The table lists the mean nearest-neighbour distance and density of 12 crystals that contain antimony, as calculated at the PBE+D3(BJ) level with CP2K 2026.2. The mean atomic mass is not a result of the calculations but follows directly from the chemical formula.

```
crystal             mean atomic mass (u)  mean nearest-neighbour distance (Å)  density (g/cm³)
Li3Sb (Fm-3m)                      35.65                               2.7603              3.7
Na3SbSe4 (I-43m)                   63.33                               2.7247              4.1
NaSb (zinc blende)                 72.38                               2.9669              3.0
Ga2SbAs (P-4m2)                    84.03                               2.5413              5.3
Al3InSb4 (Pmm2)                    85.35                               2.6873              4.6
Al2In2Sb3As (Cmm2)                 90.48                               2.6193              4.9
InBSb2 (P-4m2)                     92.29                               2.4808              5.9
Al2Ga2BiSb3 (Pmm2)                 95.96                               2.6755              5.3
GaIn2Sb3 (Imm2)                   110.77                               2.7297              5.5
GaIn3Sb4 (Amm2)                   112.65                               2.7591              5.5
Bi2Sb2P3I3 (Cm)                   113.51                               2.7450              6.1
Sb2Te2Se (R3m)                    115.54                               2.9729              6.4
```

The extremes of the density are given by Sb2Te2Se with 6.4 g/cm³ at the upper end and by NaSb with 3.0 g/cm³ at the lower end. A higher density is, in most cases, accompanied by a higher mean atomic mass. Ga2SbAs goes against this: its density is higher than that of Al2In2Sb3As (5.3 g/cm³ against 4.9 g/cm³), yet its mean atomic mass is lower (84.03 u against 90.48 u). The volume per atom of Al2In2Sb3As is 30.38 Å³, against 26.09 Å³ for Ga2SbAs. Because density is the mean atomic mass divided by the volume per atom, this larger volume makes Al2In2Sb3As the less dense crystal, even though its atoms are the heavier.

The possibility of making all of these crystals is not shown by these calculations, and some of the crystals exist only on paper.